### The ionisation energy, electron affinity and band gap of films that contain bismuth

The following table gathers 10 films that contain bismuth. For each of them, the ionisation energy, electron affinity and band gap were obtained by calculation with HSE06@PBE in GPAW. The crystal structures had been relaxed beforehand with another method, PBE.

\begin{tabular}{lrrrrr}
\hline
crystal & crystal structure & film & ionisation energy (eV) & electron affinity (eV) & band gap (eV) \\
\hline
Zr2Rh2BiSb(11-20) & R3m & 9.0 Å & 4.05 & 3.54 & 0.504 \\
AlGaBiSb(11-20) & – & 9 Å, Bi at the surface & 4.65 & 3.62 & 1.025 \\
Al2Ga2BiSbP2(11-20) & – & 8 Å, Bi at the surface & 5.07 & 3.47 & 1.601 \\
TlBiS2(11-20) & R-3m & 8.3 Å & 5.28 & 3.09 & 2.192 \\
NaBiSe2(001) & Fd-3m & 6.0 Å & 5.34 & 3.03 & 2.305 \\
Bi2Sb2Te3Se3(010) & Cm & 4.2 Å & 5.63 & 3.25 & 2.378 \\
Bi2SeO2(101) & I4/mmm & 3.7 Å & 5.70 & 3.29 & 2.416 \\
AlBiO3(11-20) & R3c & 5.4 Å & 6.14 & 2.43 & 3.708 \\
BiAsO4(001) & I4\_1/a & 11.9 Å & 8.31 & 4.54 & 3.763 \\
CsBiF6(11-20) & R-3 & 12.4 Å & 11.39 & 6.39 & 5.007 \\
\hline
\end{tabular}

Ranking the crystals by band gap gives the same list as ranking them by ionisation energy, entry for entry. It is useful to split the table. The 4 crystals that contain antimony average 1.377 eV in band gap, while the others average 3.232 eV.